### Calculated mean nearest-neighbour distance and formation energy for a set of crystals of three elements

Calculations with PBEsol in VASP 6.6.1 provided the mean nearest-neighbour distance and formation energy of the 12 crystals of three elements collected in the following table.

| crystal | structure | mean nearest-neighbour distance (Å) | formation energy (eV/atom) |
|---|---|---|---|
| CaMnBi2 | I4/mmm | 3.003 | -0.2828 |
| Mg2BiCl | R3m | 2.648 | -0.5784 |
| NiCuRu4 | P-3m1 | 2.592 | 0.1802 |
| Mn3Pt2Mo3 | P-6m2 | 2.567 | -0.0959 |
| TaNbSe5 | Amm2 | 2.492 | -0.3750 |
| Ag2HCl | R-3m | 2.330 | -0.0630 |
| Si3SnSe8 | P-4 | 2.310 | -0.3730 |
| Hf3Nb3B4 | Amm2 | 2.238 | -0.6128 |
| Ta4CN | P31m | 2.153 | -0.8540 |
| NbV2B6 | R-3m | 1.933 | -0.7606 |
| CrRe2O9 | P4/mmm | 1.846 | -1.5697 |
| SiGeO4 | Pnc2 | 1.786 | -2.2442 |

The mean nearest-neighbour distance and the formation energy vary largely in the same direction: a larger mean nearest-neighbour distance usually coincides with a higher formation energy. Mg2BiCl and Ag2HCl do not follow the tendency. The mean nearest-neighbour distance is 2.648 Å for Mg2BiCl and 2.330 Å for Ag2HCl, so larger for Mg2BiCl, while the formation energy of Mg2BiCl (-0.5784 eV/atom) is lower than that of Ag2HCl (-0.0630 eV/atom).

In the comparison of CaMnBi2 with NiCuRu4, the expected relation is again not observed: CaMnBi2 shows the larger mean nearest-neighbour distance (3.003 Å versus 2.592 Å), and yet its formation energy of -0.2828 eV/atom is lower than the value of 0.1802 eV/atom for NiCuRu4. The largest mean nearest-neighbour distance in the table belongs to CaMnBi2, with 3.003 Å. The smallest mean nearest-neighbour distance is that of SiGeO4, with 1.786 Å.